Calculated formation energy and mean nearest-neighbour distance of crystals of three elements

For 9 crystals of three elements, we calculated the formation energy and mean nearest-neighbour distance with PBE as implemented in GPAW 26.7.0.

```
crystal	formation energy (eV/atom)	mean nearest-neighbour distance (Å)
TaNb3N4 (P-6m2)	-1.13	2.21
Ta2AlGa (Cmmm)	-0.16	2.84
AlIn3As4 (P-43m)	-0.30	2.57
TiTa7C8 (Pmmm)	-0.71	2.22
Si5Ge8Sn3 (Pmm2)	0.07	2.49
K2HgO2 (I4/mmm)	-1.08	2.27
VInC2 (P6_3mc)	0.64	1.97
Pb3SeS2 (I4/mmm)	-0.55	2.99
AlMoC2 (P-6m2)	0.17	2.02
```

No consistent trend connects the formation energy with the mean nearest-neighbour distance in this table. Of all crystals listed, VInC2 has the highest formation energy (0.64 eV/atom), while TaNb3N4 has the lowest formation energy (-1.13 eV/atom). The mean formation energy is 0.03 eV/atom among the 3 crystals that contain carbon and -0.53 eV/atom among the others.